### On the band gaps of crystals that contain phosphorus

Here we turn to 11 crystals that contain phosphorus. Their band gaps, as listed in the table, come from calculations with HSE06 performed in VASP. Relaxation of the crystal structures had been carried out with PBE before the present calculations. Strictly speaking, the mean atomic mass is not an outcome of the calculations but a consequence of the composition given by the formula.

```
crystal     structure  band gap (eV)  mean atomic mass (u)
CdSnP2          I-42d          1.022                    73
Ga2AsP             Cm          1.658                    61
Al2Ga3As4P        R3m          1.733                    59
BaMg2AsP         P4mm          1.792                    58
Al4Sb2AsP         R3m          1.111                    57
Al6As5P            Cm          2.168                    47
Na6BiP          P-6m2          0.276                    47
FeP2             Pnnm          1.740                    39
Ga4B3P7            Cm          1.381                    38
Si3P4            P6_3          0.868                    30
B4P3N           P-43m          1.393                    19
```

The band gap ranges from 0.276 eV for Na6BiP to 2.168 eV for Al6As5P. In this set, knowing the band gap of a crystal says little about its mean atomic mass. The 5 crystals that contain arsenic have a mean band gap of 1.692 eV, compared with 1.113 eV for the rest.